Gap between filled and empty levels, maximum shift of a host atom and outward shift of the neighbours across point defects in crystals that contain hydrogen, as calculated

The table below lists the gap between filled and empty levels, maximum shift of a host atom and outward shift of the neighbours of 6 point defects in crystals that contain hydrogen, all calculated with PBEsol in Quantum ESPRESSO.

| crystal | crystal structure | defect | gap between filled and empty levels (eV) | max. shift of a host atom (Å) | mean outward shift of neighbours (Å) |
|---|---|---|---|---|---|
| CsRbH2 | Cmmm | Rb vacancy, +1.2% biaxial strain in the (110) plane, cell of 31 atoms | 0.000 | 0.4 | 0.156 |
| LiH2N | I-4 | H vacancy (site 1 of 2), cell of 31 atoms | 0.580 | 0.5 | 0.009 |
| CsRb3H4 | Pm-3m | Cs-on-Rb antisite, cell of 32 atoms | 2.126 | 0.1 | 0.079 |
| NaLi3H8N4 | I-4 | H vacancy (site 2 of 2), cell of 31 atoms | 0.627 | 0.3 | 0.228 |
| FeH2SO5 | C2/c | Fe-on-S antisite, cell of 36 atoms | 0.030 | 0.5 | 0.364 |
| Mg3H2Cl4 | I4/mmm | Mg vacancy (6-fold site), cell of 35 atoms | 1.634 | 0.3 | -0.304 |

Of all the crystals listed, the Cs-on-Rb antisite in CsRb3H4 has the largest gap between filled and empty levels (2.126 eV) and the Rb vacancy in CsRbH2 the smallest gap between filled and empty levels (0.000 eV). Crystals with a larger maximum shift of a host atom tend to have a smaller gap between filled and empty levels. One pair that goes against it is the H vacancy in LiH2N and the Rb vacancy in CsRbH2. Although the H vacancy in LiH2N has the larger maximum shift of a host atom, 0.5 Å compared with 0.4 Å, its gap between filled and empty levels of 0.580 eV is larger than the 0.000 eV of the Rb vacancy in CsRbH2.